### Crystals that contain tellurium: shear modulus, minimum direct gap and density

The table lists shear modulus, minimum direct gap and density for 16 crystals that contain tellurium, calculated with PBEsol in GPAW 26.7.0. Unlike the other columns, mean atomic mass needs no calculation beyond the formula.

| crystal | shear modulus (GPa) | minimum direct gap (eV) | density (g/cm³) | mean atomic mass (u) |
|---|---|---|---|---|
| ZnTe (P6_422) | 28.9 | 0.48 | 6.4 | 96 |
| Ba2WTeO8 (I-4) | 25.0 | 3.16 | 5.9 | 60 |
| AlCuTe2 (Pmn2_1) | 23.3 | 0.24 | 5.3 | 86 |
| LiYTe2 (R-3m) | 22.3 | 1.97 | 5.3 | 88 |
| Zn3CdTe4 (P-43m) | 21.1 | 1.05 | 5.8 | 102 |
| AlAuTe2 (I-42d) | 20.0 | 0.27 | 6.7 | 120 |
| ZnCdHgTe3 (P3m1) | 16.5 | 0.18 | 6.6 | 127 |
| Li2Ag2TeSe (P4mm) | 15.8 | 0.27 | 6.1 | 73 |
| LiIn3P2Te2 (P-4m2) | 15.8 | 0.71 | 4.9 | 84 |
| LiAlCd2Te4 (I-42m) | 13.5 | 1.56 | 5.0 | 96 |
| Li2Ga2Te3Se (Fmm2) | 13.0 | 0.31 | 4.7 | 77 |
| Mg3Te2Se (I-4m2) | 12.4 | 2.11 | 3.7 | 68 |
| CaTe (P6_3/mmc) | 7.5 | 2.34 | 3.6 | 84 |
| Cs2TeCl6 (Fm-3m) | 6.4 | 2.77 | 3.6 | 67 |
| RbK3Na4Te4 (P-43m) | 5.2 | 2.04 | 2.9 | 67 |
| K3SbTe4 (I-43m) | 4.0 | 0.22 | 4.2 | 94 |

Crystals with a higher density mostly have a higher shear modulus as well. AlAuTe2 does not fit this trend. Its density is higher than that of Ba2WTeO8 (6.7 g/cm³ against 5.9 g/cm³), yet its shear modulus is lower (20.0 GPa against 25.0 GPa).